Here are 6 crystals of space group Immm that contain oxygen. We calculated their band gaps with PBE, using SIESTA. We didn't relax the structures in this step. They'd been relaxed with PBEsol before. The mean atomic mass is just the formula, worked out. No calculation needed.

```
crystal,band gap (eV),mean atomic mass (u)
PbC3O8,0.00,30.9
HfTiTa2O8,0.00,59.7
WMoSi2O8,0.00,38.7
Ge3PbO8,0.21,46.1
Si3PbO8,1.85,35.0
Zr2HfO6,3.40,50.8
```

Sort by the mean atomic mass and look at the band gap. It jumps around. No clear relation.